## Point defects in crystals that contain gallium: outward shift of the neighbours, maximum shift of a host atom and defect formation energy

Calculations with PET-OMat-S in UPET 0.3.1 were performed for 7 point defects in crystals that contain gallium, and the resulting outward shift of the neighbours, maximum shift of a host atom and defect formation energy are collected in the table below.

| crystal | crystal structure | defect | mean outward shift of neighbours (Å) | max. shift of a host atom (Å) | defect formation energy (eV) |
|---|---|---|---|---|---|
| Al3Ga2InN6 | Cm | Al vacancy (site 3 of 3), cell of 35 atoms | 0.3 | 0.29 | 9.0 |
| Al2GaN3 | P3m1 | N vacancy (next to 1 Al and 3 Ga), cell of 23 atoms | 0.0 | 0.07 | 2.9 |
| AlGa4InAs6 | P3m1 | Al-on-As antisite (site 3 of 6), cell of 36 atoms | 0.0 | 0.24 | 2.2 |
| GaIn6P7 | R3m | P vacancy (site 1 of 7), cell of 41 atoms | -0.2 | 0.21 | 2.1 |
| MnGaCo2 | Heusler | Co vacancy, cell of 31 atoms | -0.1 | 0.10 | 1.2 |
| GaMo6Sb | Pm-3 | Mo-on-Ga antisite, cell of 32 atoms | 0.0 | 0.02 | 0.9 |
| Ga2SeS | – | S-on-Se antisite, sheet, cell of 32 atoms | 0.0 | 0.05 | -0.1 |

The maximum shift of a host atom ranges from 0.02 Å for the Mo-on-Ga antisite in GaMo6Sb to 0.29 Å for the Al vacancy in Al3Ga2InN6. A higher defect formation energy tends to go with a larger maximum shift of a host atom in this table. This does not hold for the N vacancy in Al2GaN3 and the P vacancy in GaIn6P7. The defect formation energy of the N vacancy in Al2GaN3 is higher (2.9 eV against 2.1 eV), but its maximum shift of a host atom is smaller (0.07 Å against 0.21 Å). The 3 crystals that contain indium have a mean maximum shift of a host atom of 0.25 Å, the others one of 0.06 Å. Defect energies are for neutral defects, with atoms exchanged with the pure elements.